**Crystals of the Cu3Au type compared by density, lattice parameter a and formation energy**

What follows is a table of density, lattice parameter a and formation energy for 10 crystals of the Cu3Au type, all of it calculated with PET-OMat-S in UPET 0.3.1.

\begin{tabular}{lrrr}
\hline
crystal & density (g/cm³) & a (Å) & formation energy (eV/atom) \\
\hline
TaZn3 & 10.341 & 3.9269 & -0.071 \\
Ti3Ni & 5.460 & 3.9478 & -0.087 \\
Sc3Al & 3.088 & 4.4314 & -0.245 \\
ThSn3 & 9.028 & 4.7649 & -0.462 \\
LaPt3 & 15.841 & 4.2342 & -0.851 \\
AgIr3 & 18.742 & 3.9289 & 0.463 \\
Mg3Zr & 3.064 & 4.4642 & 0.050 \\
TaRh3 & 13.785 & 3.8927 & -0.607 \\
Ag3Pd & 10.440 & 4.0896 & -0.069 \\
Ca3Ag & 2.896 & 5.0761 & -0.062 \\
\hline
\end{tabular}

Crystals with a larger lattice parameter a mostly turn out to have a lower density. The tendency does not hold for LaPt3 compared with TaZn3. Although the lattice parameter a of LaPt3 is larger (4.2342 Å against 3.9269 Å), its density, 15.841 g/cm³, is higher than the 10.341 g/cm³ of TaZn3. A further case is ThSn3 compared with Sc3Al. Here ThSn3 has the larger lattice parameter a (4.7649 Å, against 4.4314 Å for Sc3Al), and still its density of 9.028 g/cm³ is higher than the 3.088 g/cm³ I obtained for Sc3Al.